**Computed effective electron mass and band gap for crystals that contain oxygen**

For 6 crystals that contain oxygen, the table gives the effective electron mass and band gap as calculated with SCAN in VASP. Structural relaxation was carried out beforehand with PBE. Mean atomic masses are taken from the formulas, not from the calculations.

| crystal | structure | mean atomic mass (u) | electron mass (mₑ) | band gap (eV) |
|---|---|---|---|---|
| SiGeSn2O8 | Cmmm | 38.8 | 0.228 | 1.630 |
| Si2GeSnO8 | Cmmm | 31.3 | 0.296 | 2.788 |
| MgZnAl4O8 | F-43m | 23.3 | 0.366 | 4.939 |
| Ge2SnO6 | C222 | 40.0 | 0.384 | 2.857 |
| BaCaHf2O6 | P4/mmm | 63.0 | 0.494 | 4.083 |
| Ta3SbO10 | Pm | 58.9 | 0.596 | 1.432 |

Of all entries, Ta3SbO10 has the largest effective electron mass and SiGeSn2O8 the smallest effective electron mass, with 0.596 mₑ and 0.228 mₑ. Crystals with a larger effective electron mass tend to have a higher mean atomic mass. MgZnAl4O8 runs against this tendency: its effective electron mass is larger than that of SiGeSn2O8 (0.366 mₑ vs. 0.228 mₑ), but its mean atomic mass is lower (23.3 u vs. 38.8 u). Averaged over the 3 crystals that contain germanium, the effective electron mass is 0.303 mₑ. The remaining crystals average 0.485 mₑ.